Computed maximum atomic spin moment and substitution energy for point defects in crystals that contain magnesium

What follows are the calculated maximum atomic spin moment and substitution energy of 14 point defects in crystals that contain magnesium. The method was r2SCAN, and the program was VASP 6.6.1.

```
crystal     crystal structure                      defect  max. spin moment of an atom (μB)  substitution energy (eV)
Mg2GeO4                spinel   B-doped, cell of 56 atoms                              0.19                     2.614
MgCdTe2                  P3m1  Sb-doped, cell of 36 atoms                              0.19                     2.015
Mg3MoN4                Pmn2_1  Ga-doped, cell of 32 atoms                              0.24                     2.629
Mg2SiO4                spinel  Sb-doped, cell of 56 atoms                              0.25                     8.436
MgZnCd2Te4               Amm2  Bi-doped, cell of 32 atoms                              0.26                     2.304
MgZn2Cd2S5                R3m   P-doped, cell of 40 atoms                              0.30                     3.454
MgCN2                P6_3/mmc  Sb-doped, cell of 72 atoms                              0.33                     6.818
MgZnSe2                  P3m1  Cu-doped, cell of 36 atoms                              0.34                     1.987
MgO                 rock salt  As-doped, cell of 54 atoms                              0.39                     9.093
MgS                    P6_3mc  Cu-doped, cell of 32 atoms                              0.45                     3.665
MgRh2O4                spinel  Ru-doped, cell of 28 atoms                              0.83                     0.293
MgTe                 wurtzite  Mo-doped, cell of 48 atoms                              3.07                     4.260
MgCr5Se8                F-43m   S-doped, cell of 28 atoms                              3.73                    -0.269
MgVO3                    Cmcm  Fe-doped, cell of 40 atoms                              3.98                     4.016
```

For this set of crystals, the substitution energy does not track the maximum atomic spin moment. No defect here is charged. Atoms added or removed are exchanged with the pure elements.